**Mean nearest-neighbour distance and maximum zone-centre phonon frequency without LO shift of crystals that contain germanium**

Below are the mean nearest-neighbour distance and maximum zone-centre phonon frequency without LO shift for 11 crystals that contain germanium, calculated with GFN1-xTB as implemented in tblite 0.8.0.

```
crystal          mean nearest-neighbour distance (Å)  max. phonon at Γ, no LO shift (cm⁻¹)
Ge5C (P-62m)                                  2.1368                                   791
Ge4C (C2/m)                                   2.1707                                   508
Si3Ge (P3m1)                                  2.4345                                   445
SiGe (Pmna)                                   2.4421                                   438
SiGe (Cm)                                     2.4449                                   429
SiGe3 (C2/m)                                  2.4640                                   382
Si2Ge5Sn3 (R3m)                               2.5184                                   380
SiGeSn2 (Pmm2)                                2.5396                                   345
SiGe7 (P-43m)                                 2.4875                                   305
Ge5Sn (P-62m)                                 2.5138                                   238
Ge6SnPb (P3m1)                                2.5617                                   214
```

There is a general tendency for the mean nearest-neighbour distance to be smaller where the maximum zone-centre phonon frequency without LO shift is higher, with some exceptions. One pair that goes against the trend is Si2Ge5Sn3 and SiGe7. The maximum zone-centre phonon frequency without LO shift is 380 cm⁻¹ for Si2Ge5Sn3 and 305 cm⁻¹ for SiGe7, while the mean nearest-neighbour distance is 2.5184 Å and 2.4875 Å, so the mean nearest-neighbour distance of Si2Ge5Sn3 is larger despite its higher maximum zone-centre phonon frequency without LO shift. Averaged over the 4 entries that contain tin, the maximum zone-centre phonon frequency without LO shift is 294 cm⁻¹, while the remaining crystals average 471 cm⁻¹.